### Calculated minimum direct gaps of crystals that contain phosphorus

The calculations used HSE06@PBE as implemented in GPAW. They were carried out for 12 crystals that contain phosphorus. The table gives the resulting minimum direct gaps. Structures were not relaxed in this step. They had been relaxed beforehand with PBE. The mean atomic mass was taken from the formula. The calculations do not affect it.

```
crystal            mean atomic mass (u)  minimum direct gap (eV)
Al6AsP5 (R3)                       32.6                     2.99
AlGa4P5 (Cm)                       46.1                     2.67
BaSrMg4P4 (P-3m1)                  44.6                     2.40
Al2InP3 (Pmm2)                     43.6                     2.27
Ga5InP6 (Cm)                       54.1                     1.80
Al2Ga4As3P3 (Cm)                   54.2                     1.71
Al4SbAsP2 (Cm)                     45.8                     1.53
Al5SbP4 (Imm2)                     38.1                     1.24
CdP (Pbca)                         71.7                     1.16
Ga2AsP (P2_1/m)                    61.3                     1.04
In6AsP5 (Cm)                       76.6                     0.89
Ga2In3As2P3 (Cm)                   72.7                     0.81
```

- The minimum direct gap ranges from 0.81 eV for Ga2In3As2P3 to 2.99 eV for Al6AsP5.
- The mean atomic mass and the minimum direct gap tend to move in opposite directions. This holds for most entries.
- Compare AlGa4P5 with Al5SbP4. AlGa4P5 has the higher mean atomic mass of the two, 46.1 u against 38.1 u. Its minimum direct gap is still larger, 2.67 eV against 1.24 eV. This pair is an exception.
- Split the table into the 6 crystals that contain aluminium and the others. The mean minimum direct gap is 2.07 eV in the first group. It is 1.35 eV in the second.
- A similar mean atomic mass does not imply a similar minimum direct gap. AlGa4P5 has 46.1 u and Al4SbAsP2 has 45.8 u. The minimum direct gaps are 2.67 eV and 1.53 eV.